## Films that contain germanium and their calculated surface energy, density of states near the Fermi level and work function

The following table reports calculated values of the surface energy, density of states near the Fermi level and work function for 10 films that contain germanium, obtained at the PBEsol level in VASP 6.6.1.

```
crystal            crystal structure    film  surface energy (J/m²)  DOS within 0.2 eV of the Fermi level (states/eV per atom)  work function (eV)
Si5GeC2(11-20)                   R3m   8.2 Å                   0.82                                                       0.16                4.64
SiGe2Pb(11-20)                   R3m  10.4 Å                   0.69                                                       0.31                4.60
PdPtGe2(100)                  Pmn2_1   3.7 Å                   1.03                                                       0.39                4.93
Li2CdGe2Sn(11-20)                R3m   6.7 Å                   0.61                                                       0.41                4.22
PdPtSiGe(100)                 Pmn2_1   8.9 Å                   1.54                                                       0.42                4.82
HfTiSi2Ge2(110)                 F222   6.5 Å                   1.80                                                       0.48                4.64
TiSiGe(110)                     F222   8.4 Å                   2.14                                                       0.57                4.07
CoNiSiGe(110)                   Pmm2   8.9 Å                   1.29                                                       0.66                4.85
WSiGe(010)                      Pmmn   8.0 Å                   2.17                                                       0.70                4.53
LaPtGe(110)                   I4_1md   7.5 Å                   1.15                                                       0.73                3.60
```

Taken together, the entries show the surface energy growing with the density of states near the Fermi level in most cases, so that a higher density of states near the Fermi level mostly goes with a higher surface energy. A counterexample is provided by LaPtGe(110), whose density of states near the Fermi level is higher than that of HfTiSi2Ge2(110) (0.73 states/eV per atom against 0.48 states/eV per atom) while its surface energy is lower (1.15 J/m² against 1.80 J/m²).